**Overview of volume per atom and density in crystals that contain indium**

The values of volume per atom and density shown here for 10 crystals that contain indium come from rev-vdW-DF2 calculations carried out in VASP.

```
crystal,structure,volume per atom (Å³),density (g/cm³)
Ga2InBN4,P3m1,10.52,6.34
GaInN2,Pmmn,13.18,6.70
InNiAu2,Pmmm,16.58,14.21
InGe2BiSe5,P3m1,25.50,6.25
GaIn5As6,P31m,28.06,5.39
GaInGe2Te5,P3m1,28.24,6.32
In3Se2S,Cm,28.75,5.14
GaIn3Te2S2,P3m1,30.07,5.06
InCl,I4/mmm,33.33,3.74
In2BiBr,P-6m2,37.48,5.74
```

- In this set, InCl has the lowest density, at 3.74 g/cm³, and InNiAu2 the highest density, at 14.21 g/cm³.
- On the whole, crystals with a higher density have a smaller volume per atom, though the trend is not strict.
- Comparing InNiAu2 and Ga2InBN4 shows an exception. The density is higher for InNiAu2 (14.21 g/cm³) than for Ga2InBN4 (6.34 g/cm³). The volume per atom, however, is larger for InNiAu2 (16.58 Å³) than for Ga2InBN4 (10.52 Å³).
- The atoms of InNiAu2 take up more room than those of Ga2InBN4, yet InNiAu2 is denser. The reason is the mean atomic mass, which is 142 u for InNiAu2 and 40 u for Ga2InBN4.
- Ga2InBN4 and InGe2BiSe5 have almost the same density (6.34 g/cm³ and 6.25 g/cm³), but their volume per atom differs clearly: 10.52 Å³ against 25.50 Å³.

Calculations of this kind do not show whether all of these crystals can be made, and some of them exist only on paper.